**Worked example: density and lattice parameter a of crystals of space group P-6m2 that contain selenium**

The table below lists the density and lattice parameter a of 8 crystals of space group P-6m2 that contain selenium, all calculated with GFN1-xTB in tblite.

```
crystal    density (g/cm³)  a (Å)
W2Se3S                 9.6   3.26
HfW3Se4S4              8.6   3.34
WMoSe4                 8.5   3.33
W3MoSe4S4              8.4   3.25
WMo3Se8                7.7   3.36
TaMo3Se8               7.7   3.38
TiWMo2Se8              7.5   3.37
NbMo3Se8               7.2   3.36
```

Looking down the density column, the largest value belongs to W2Se3S (9.6 g/cm³) and the smallest to NbMo3Se8 (7.2 g/cm³). On the whole, the density decreases as the lattice parameter a increases. Check TaMo3Se8 and NbMo3Se8 for yourself. TaMo3Se8 has the larger lattice parameter a (3.38 Å, against 3.36 Å for NbMo3Se8), yet its density (7.7 g/cm³) is higher than that of NbMo3Se8 (7.2 g/cm³).